Point defects in crystals that contain tungsten, calculated outward shift of the neighbours, defect formation energy and maximum shift of a host atom

For 9 point defects in crystals that contain tungsten, the outward shift of the neighbours, defect formation energy and maximum shift of a host atom were computed at the PET-MAD-S 1.6 level in UPET 0.3.1 and are listed here.

| crystal | crystal structure | defect | mean outward shift of neighbours (Å) | defect formation energy (eV) | max. shift of a host atom (Å) |
|---|---|---|---|---|---|
| W2MoN3 | P-6m2 | Mo vacancy, cell of 23 atoms | 0.068 | -1.773 | 0.202 |
| W7Mo | P-4m2 | Mo vacancy, cell of 31 atoms | -0.027 | 3.586 | 0.121 |
| WP | WC type | P-on-W antisite, cell of 36 atoms | 0.003 | 2.070 | 0.090 |
| NbWB4 | P-6m2 | Nb vacancy, cell of 47 atoms | -0.014 | 4.494 | 0.087 |
| TaWMoSi6 | Cm | Ta-on-Si antisite (next to 3 Mo, 5 Si and 2 Ta), cell of 27 atoms | 0.049 | 1.667 | 0.071 |
| W3MoN4 | Cm | N vacancy (next to 6 W), cell of 23 atoms | 0.042 | 0.594 | 0.056 |
| NbAlWC | P-6m2 | Al vacancy (next to 6 Al and 6 Nb), cell of 31 atoms | -0.006 | 3.184 | 0.038 |
| Ti3Al8W | Amm2 | W-on-Ti antisite (site 1 of 3), cell of 36 atoms | -0.020 | 1.320 | 0.030 |
| TaWC2 | P-6m2 | Ta-on-W antisite, cell of 32 atoms | 0.021 | -1.395 | 0.029 |

On the whole, the outward shift of the neighbours tended to be smaller where the defect formation energy was higher. An exception to this was found in the P-on-W antisite in WP compared with the W-on-Ti antisite in Ti3Al8W: 2.070 eV against 1.320 eV for the defect formation energy, which is higher for the P-on-W antisite in WP, but 0.003 Å against -0.020 Å for the outward shift of the neighbours, which is larger for the P-on-W antisite in WP. We split the table into the 4 crystals that contain molybdenum and the rest. Their mean outward shifts of the neighbours were 0.033 Å and -0.003 Å. Of the crystals in the table, the Mo vacancy in W2MoN3 had the largest outward shift of the neighbours (0.068 Å) and the Mo vacancy in W7Mo the smallest outward shift of the neighbours (-0.027 Å).